### Computed mean nearest-neighbour distance and surface energy for films that contain nickel

The table lists the mean nearest-neighbour distance and surface energy of 17 films that contain nickel, calculated with MACE-MPA-0 in MACE 0.3.16.

| crystal | crystal structure | film | mean nearest-neighbour distance (Å) | surface energy (J/m²) |
|---|---|---|---|---|
| FeNiB(010) | Ima2 | 5.0 Å | 2.038 | 2.929 |
| CoNiPt2Si2(11-20) | R3m | 5.8 Å | 2.280 | 1.655 |
| CoNiSiGe(010) | Pmc2_1 | 17.3 Å | 2.300 | 2.065 |
| NiGe(010) | Pnma | 6.9 Å | 2.353 | 1.341 |
| AlNi2As(100) | Pmn2_1 | 10.6 Å | 2.356 | 1.341 |
| Fe2CoNi(110) | P4/mmm | 6.2 Å | 2.428 | 2.096 |
| Al5NiCu4(010) | Cm | 4.1 Å | 2.453 | 1.266 |
| Ni2Cu3(001) | C2/m | 15.9 Å | 2.463 | 2.301 |
| FeNi(110) | P4/nmm | 5.3 Å | 2.469 | 2.407 |
| GaNi3(111) | Cu3Au type | 4.1 Å | 2.470 | 1.578 |
| SrTiNi2Sb2(11-20) | R3m | 6.5 Å | 2.530 | 1.033 |
| Al6NiPt2Ru3(010) | Cmmm | 19.2 Å | 2.557 | 1.640 |
| NiCu2Ag(100) | I-4m2 | 7.4 Å | 2.562 | 1.241 |
| Zr2NiPtSn2(11-20) | R3m | 4.4 Å | 2.603 | 1.531 |
| NiAuSn2(11-20) | P-3m1 | 8.3 Å | 2.618 | 0.779 |
| NiBi(10-10) | NiAs type | 10.9 Å | 2.641 | 0.700 |
| LaZnNi(10-10) | P-62m | 18.5 Å | 2.719 | 1.036 |

In most cases, the surface energy is lower where the mean nearest-neighbour distance is larger. The trend does not hold for FeNi(110) and NiGe(010). Although the mean nearest-neighbour distance of FeNi(110) is larger (2.469 Å versus 2.353 Å), its surface energy, 2.407 J/m², is higher than that of NiGe(010), 1.341 J/m². LaZnNi(10-10) has the largest mean nearest-neighbour distance in the table at 2.719 Å, while FeNiB(010) has the smallest at 2.038 Å.